**Results for crystals of two elements: Fermi velocity and density of states near the Fermi level**

The following table lists 11 crystals of two elements together with their Fermi velocity and density of states near the Fermi level, values that were obtained from PBE calculations carried out in Quantum ESPRESSO 7.5. The geometries were not relaxed anew here, but taken from an earlier relaxation with r2SCAN. The column of mean atomic masses stands apart from the rest, as these values follow from the formula rather than from the calculations.

| crystal | structure | mean atomic mass (u) | mean Fermi velocity (×10⁵ m/s) | DOS within 0.2 eV of the Fermi level (states/eV per atom) |
|---|---|---|---|---|
| TiN | rock salt | 30.94 | 7.08 | 0.42 |
| VN | rock salt | 32.47 | 4.35 | 0.83 |
| ZrN | rock salt | 52.62 | 10.04 | 0.34 |
| GeSn | R-3m | 95.67 | 5.21 | 0.17 |
| MgPt | CsCl type | 109.69 | 6.82 | 0.49 |
| TiW | R-3m | 115.85 | 3.74 | 1.50 |
| TiW | CsCl type | 115.85 | 4.46 | 1.67 |
| WMo3 | R-3m | 117.92 | 7.49 | 0.58 |
| Ru3W | R-3m | 121.76 | 3.15 | 1.49 |
| TaAs | wurtzite | 127.94 | 3.66 | 1.17 |
| AgPt3 | Cu3Au type | 173.28 | 4.19 | 0.94 |

Of all the crystals listed, TiW (CsCl type) shows the highest density of states near the Fermi level (1.67 states/eV per atom), while the lowest density of states near the Fermi level belongs to GeSn (0.17 states/eV per atom). In most cases, a crystal whose Fermi velocity is higher than that of another has the lower density of states near the Fermi level of the two, though some pairs depart from this pattern. TiW (CsCl type) runs against this tendency: its Fermi velocity of 4.46 ×10⁵ m/s is higher than that of TaAs (3.66 ×10⁵ m/s), yet its density of states near the Fermi level, 1.67 states/eV per atom, is higher than the 1.17 states/eV per atom found for TaAs. Another case runs against the trend. Although the Fermi velocity of WMo3 is higher than that of GeSn (7.49 ×10⁵ m/s versus 5.21 ×10⁵ m/s), the density of states near the Fermi level of WMo3 is higher, at 0.58 states/eV per atom compared with 0.17 states/eV per atom. Taken as a group, the 4 crystals that contain tungsten show a mean density of states near the Fermi level of 1.31 states/eV per atom, compared with 0.62 states/eV per atom for the others.